Fermi velocity and density across crystals with the bcc structure

All values in the following table come from rVV10 calculations in Quantum ESPRESSO and give the Fermi velocity and density of 6 crystals with the bcc structure.

| crystal | mean Fermi velocity (×10⁵ m/s) | density (g/cm³) |
|---|---|---|
| Li | 8.339 | 0.58 |
| Na | 10.683 | 1.08 |
| Sc | 2.282 | 3.06 |
| Pb | 12.354 | 10.65 |
| Au | 13.546 | 17.66 |
| W | 7.826 | 18.62 |

Of all the crystals in the table, W has the highest density at 18.62 g/cm³, while Li has the lowest at 0.58 g/cm³. Knowing the Fermi velocity of a crystal here does not tell you much about its density, since the two are not related in any obvious way.